## The density of states near the Fermi level, distance to the site's neighbours and change in volume per atom of point defects in crystals that contain arsenic

Here we summarize PBE calculations in VASP of the density of states near the Fermi level, distance to the site's neighbours and change in volume per atom for 9 point defects in crystals that contain arsenic.

\begin{tabular}{lrrrrr}
\hline
crystal & crystal structure & defect & DOS within 0.4 eV of the Fermi level (states/eV per atom) & mean distance to neighbours (Å) & change in volume (\%) \\
\hline
In2AsN & P3m1 & 12.5\% Si & 0.149 & 2.5513 & 3.2 \\
AlInSbAs & R3m & 14.3\% Se & 0.434 & 2.8614 & 0.5 \\
PdAs2 & Pa-3 & 12.5\% S & 0.327 & 2.4977 & -0.6 \\
GaInAsN & P3m1 & 25\% S & 0.254 & 2.5419 & 0.0 \\
RbHg4As3 & P4/mmm & 16.7\% Se & 0.348 & 2.4326 & 5.3 \\
Li2Fe2AsP & P4mm & Se-doped, cell of 24 atoms & 0.538 & 2.3194 & 1.1 \\
TaAs & WC type & 25\% C, +1.5\% biaxial strain in the (0001) plane & 0.452 & 2.4789 & -4.7 \\
AlIn3Sb3As & Pmmm & 16.7\% Cd & 0.514 & 3.0647 & -0.5 \\
NbAs & WC type & W-doped, cell of 36 atoms & 0.275 & 2.6083 & -0.4 \\
\hline
\end{tabular}

Of all the crystals listed, AlIn3Sb3As with 16.7% Cd has the largest distance to the site's neighbours (3.0647 Å) and Se-doped Li2Fe2AsP the smallest (2.3194 Å). Across the table, the change in volume per atom does not follow the distance to the site's neighbours in any obvious way.